For this exercise we computed the maximum atomic spin moment and gap between filled and empty levels of 15 point defects in crystals that contain indium with LAK, using VASP 6.6.1, and collected the results in the following table. All calculations start from structures that were relaxed with r2SCAN in a previous step.

\begin{tabular}{lrrrr}
\hline
crystal & crystal structure & defect & max. spin moment of an atom (μB) & gap between filled and empty levels (eV) \\
\hline
InP & zinc blende & Hf-doped, cell of 32 atoms & 0.402 & 0.000 \\
AlGaIn2O6 & P-6m2 & In vacancy, cell of 29 atoms & 0.358 & 0.000 \\
Sc3AlIn2N6 & P4mm & In vacancy (site 2 of 2), cell of 47 atoms & 0.309 & 0.000 \\
Y3InN4 & R-3m & Cd-doped, cell of 32 atoms & 0.106 & 0.000 \\
ScIn3O6 & R3 & Ca-doped, cell of 40 atoms & 0.076 & 0.000 \\
Sc2InN3 & C2/m & 8.33\% C & 0.274 & 0.000 \\
NaInSe2 & R-3m & Pb-doped, cell of 28 atoms & 0.087 & 0.114 \\
AlIn2N3 & P3m1 & In vacancy (site 1 of 2), cell of 23 atoms & 0.578 & 0.144 \\
InS & – & 25\% P, sheet & 0.294 & 0.229 \\
In2CdO4 & spinel & Cd vacancy, cell of 27 atoms & 0.440 & 0.298 \\
Al3Ga2InN6 & Cm & Ga vacancy (site 1 of 2), cell of 23 atoms & 0.547 & 0.338 \\
Al5InN6 & R3 & Al vacancy (site 2 of 3), cell of 23 atoms & 0.599 & 0.478 \\
ScInSi2O7 & C2 & Sc interstitial, cell of 34 atoms & 0.449 & 1.017 \\
Al2GaInN4 & P-42m & N interstitial, cell of 33 atoms & 0.378 & 1.377 \\
AlInO3 & R-3 & N-doped, cell of 40 atoms & 0.570 & 1.845 \\
\hline
\end{tabular}

On the whole, the gap between filled and empty levels rises along with the maximum atomic spin moment: where the maximum atomic spin moment is larger, the gap between filled and empty levels is usually larger too. Not every pair follows the trend. Compare the In vacancy in AlIn2N3 and the N interstitial in Al2GaInN4: the maximum atomic spin moment is 0.578 μB for the In vacancy in AlIn2N3 and 0.378 μB for the N interstitial in Al2GaInN4, while the gap between filled and empty levels is 0.144 eV and 1.377 eV, so here the gap between filled and empty levels is smaller for the crystal whose maximum atomic spin moment is larger. Grouping the crystals gives the following means for the maximum atomic spin moment: 0.477 μB for the 7 that contain aluminium, and 0.266 μB for the remainder.